Product of resistivity and mean free path and Fermi velocity calculated for crystals of two elements

Calculated values of product of resistivity and mean free path and Fermi velocity are given below for 14 crystals of two elements. All were obtained with RPBE using VASP.

```
crystal  structure  resistivity × mean free path (×10⁻¹⁶ Ω m²)  mean Fermi velocity (×10⁵ m/s)
ReO3     ReO3 type                                       13.29                             8.2
NbC      rock salt                                        7.26                             7.9
CoSi2     fluorite                                        9.38                             7.3
LaZn     CsCl type                                       12.47                             3.7
YZn      CsCl type                                       11.68                             3.1
HfN      rock salt                                        6.69                            10.5
ZrRu     CsCl type                                       17.99                             6.4
CoB      CsCl type                                       11.39                             2.8
TiH2        I4/mmm                                       15.38                             2.2
TiAl        P4/mmm                                        9.11                             3.7
ZrOs     CsCl type                                       19.31                             8.9
TiN      rock salt                                        6.15                             6.8
AlRu     CsCl type                                        5.68                             5.3
ZrN      rock salt                                        6.77                             9.8
```

Within this set of crystals, the Fermi velocity shows no evident dependence on the product of resistivity and mean free path.